Below are 20 crystals of four elements. The columns give their density and mean nearest-neighbour distance. These values come from LDA calculations in Quantum ESPRESSO 7.5. The mean atomic mass is a property of the formula. The calculations do not produce it.

| crystal | structure | mean atomic mass (u) | density (g/cm³) | mean nearest-neighbour distance (Å) |
|---|---|---|---|---|
| CsBa2PI2 | P-6m2 | 115 | 4.74 | 3.39 |
| Cd2Sn2Se3S | R3m | 91 | 6.63 | 2.80 |
| Mg2AgAuSb2 | P-4m2 | 99 | 7.59 | 2.75 |
| TaNbW2Mo2 | Amm2 | 139 | 14.62 | 2.70 |
| CsGaCuAs2 | P-4m2 | 83 | 5.31 | 2.66 |
| RbGaCuAs2 | P-4m2 | 74 | 4.91 | 2.63 |
| SrCaBrN | P2/m | 55 | 4.36 | 2.62 |
| W2MoSi3Ge3 | C2 | 85 | 10.23 | 2.58 |
| Al6Sb2As3P | Pmm2 | 55 | 3.84 | 2.48 |
| ZrTiNi2Si4 | Pm | 46 | 5.84 | 2.40 |
| ScAl2GaP4 | Pm | 37 | 2.88 | 2.36 |
| SiSnPbC | P3m1 | 92 | 7.68 | 2.35 |
| Cs2YAgF6 | P4/mmm | 58 | 5.22 | 2.34 |
| YSc2InN4 | I4/mmm | 44 | 6.01 | 2.28 |
| Ba2YNbO6 | Fm-3m | 55 | 6.31 | 2.19 |
| Zr2GeSnO8 | Immm | 42 | 6.04 | 1.96 |
| Al2BAsN2 | I-4m2 | 28 | 3.97 | 1.89 |
| Na4SeSO8 | F222 | 24 | 3.13 | 1.77 |
| KVSO6 | P2_12_12_1 | 24 | 3.12 | 1.66 |
| CaCdC2O6 | R-3 | 27 | 4.02 | 1.48 |

The mean nearest-neighbour distance mostly grows with the mean atomic mass. A few crystals may break this pattern. SiSnPbC and SrCaBrN go against this tendency. SiSnPbC has the higher mean atomic mass, 92 u against 55 u. Yet its mean nearest-neighbour distance is smaller, 2.35 Å against 2.62 Å. CsBa2PI2 has the largest mean nearest-neighbour distance in the table, at 3.39 Å. CaCdC2O6 has the smallest, at 1.48 Å. Not all of these crystals are known to be makeable. Calculations like these cannot decide that. Some exist only on paper.